### Crystals that contain gallium, calculated minimum direct gaps

For 7 crystals that contain gallium, minimum direct gaps were calculated with revPBE+D3(BJ) using VASP 6.6.1. The results are listed below. Before the calculations, each structure was relaxed with PBE+D3(BJ). Mean atomic mass is taken from the formula and is not an output of the calculations.

```
crystal	structure	minimum direct gap (eV)	mean atomic mass (u)
AlGa2InS6	Cm	1.276	47.36
GaIn3S4	P3m1	0.946	67.80
Ga3Te2Se	C2/m	0.835	90.56
GaIn3Se2S2	P3m1	0.627	79.53
Ga2TeSe	R3m	0.344	86.50
GaIn3Te4	P3m1	0.255	115.57
Ga2TeSe	P3m1	0.224	86.50
```

Minimum direct gap generally runs against mean atomic mass: crystals whose mean atomic mass is higher mostly have a smaller minimum direct gap. Compare Ga3Te2Se and Ga2TeSe (R3m): Ga3Te2Se has the higher mean atomic mass (90.56 u, 86.50 u), yet its minimum direct gap of 0.835 eV is larger than that of Ga2TeSe (R3m), 0.344 eV.

Of the crystals, 3 contain sulfur. Their minimum direct gap averages 0.950 eV, against 0.414 eV for the remainder. The largest minimum direct gap in the table belongs to AlGa2InS6 at 1.276 eV, the smallest to Ga2TeSe (P3m1) at 0.224 eV.